In SevenNet, we ran SevenNet-l3i5 calculations on 19 crystals of space group P-42m. The table holds the resulting maximum zone-centre phonon frequency without LO shift, minimum optical phonon frequency and lattice parameter a. Unlike the other columns, the mean atomic mass comes straight from the formula and not from the calculations.

| crystal | mean atomic mass (u) | max. phonon at Γ, no LO shift (cm⁻¹) | min. optical phonon at Γ (cm⁻¹) | a (Å) |
|---|---|---|---|---|
| Zr2HfGeS8 | 58 | 340 | 63.35 | 6.26 |
| Si6SnPb | 62 | 430 | 65.17 | 5.80 |
| ZrHf2TiS8 | 63 | 366 | 54.24 | 6.25 |
| HfNb3O8 | 49 | 628 | 56.41 | 5.07 |
| AlGa2SbN4 | 43 | 607 | 125.96 | 4.71 |
| TaCuAg2Te4 | 121 | 190 | 26.48 | 6.54 |
| ZrHf3Se8 | 105 | 222 | −30.40 | 6.56 |
| ScAlGa2N4 | 33 | 690 | 171.61 | 4.63 |
| YAl2GaN4 | 34 | 696 | 146.69 | 4.64 |
| InAuO | 109 | 524 | −185.46 | 5.04 |
| AlGaIn2As4 | 78 | 309 | 53.18 | 5.97 |
| Si6SnC | 37 | 560 | 90.39 | 5.43 |
| Ga2InSbN4 | 54 | 586 | 110.53 | 4.81 |
| AlGa2AsN4 | 37 | 625 | 125.08 | 4.61 |
| YAlGa2N4 | 39 | 690 | 147.45 | 4.76 |
| ScAl2GaN4 | 28 | 694 | 181.66 | 4.55 |
| Sc3In5N8 | 51 | 591 | 84.33 | 5.00 |
| Zr2HfGeSe8 | 89 | 201 | 64.59 | 6.58 |
| Si6GeSn | 45 | 438 | 97.07 | 5.65 |

The lattice parameter a ranges from 4.55 Å for ScAl2GaN4 to 6.58 Å for Zr2HfGeSe8. If you compare the lattice parameter a and the maximum zone-centre phonon frequency without LO shift column, you will see that a larger lattice parameter a mostly goes with a lower maximum zone-centre phonon frequency without LO shift.

HfNb3O8 and Ga2InSbN4 go against this tendency. The lattice parameter a is 5.07 Å for HfNb3O8 and 4.81 Å for Ga2InSbN4, so it is larger for HfNb3O8, but the maximum zone-centre phonon frequency without LO shift of HfNb3O8 is higher: 628 cm⁻¹ compared with 586 cm⁻¹. On average, the lattice parameter a is 6.41 Å for the 4 crystals that contain zirconium. For the remaining crystals it is 5.15 Å.

A negative entry in this table is not a true negative frequency but an imaginary one. Its presence shows that the structure is not stable in this form.